The entries of the following table give the band gap and effective hole mass of 6 crystals that contain zirconium, as computed with AM05 in VASP 6.6.1. All structures entering these calculations had previously been relaxed with PBEsol. The mean atomic mass listed in the table is obtained from the formula, not from the calculations. Some of these crystals exist only on paper, and calculations of this kind do not reveal whether they can be made.

```
crystal                band gap (eV)  hole mass (mₑ)  mean atomic mass (u)
ZrSiC2 (P3m1)                  0.787             0.6                 35.83
ZrHfSiN4 (I2_12_12_1)          1.360             1.0                 50.55
ZrSi4C5 (I-4)                  1.776             1.3                 26.36
LiZr2BiO6 (R3)                 3.153             3.0                 49.44
BaSrZr2O6 (Amm2)               3.249             1.3                 50.34
SrZrO3 (P6_3/mmc)              3.366             1.6                 45.37
```

The band gap and the effective hole mass broadly rise together. Where the band gap is larger, the effective hole mass is usually larger too. Comparing BaSrZr2O6 with LiZr2BiO6 shows a departure from the tendency: BaSrZr2O6 has the larger band gap (3.249 eV versus 3.153 eV) but the smaller effective hole mass (1.3 mₑ versus 3.0 mₑ).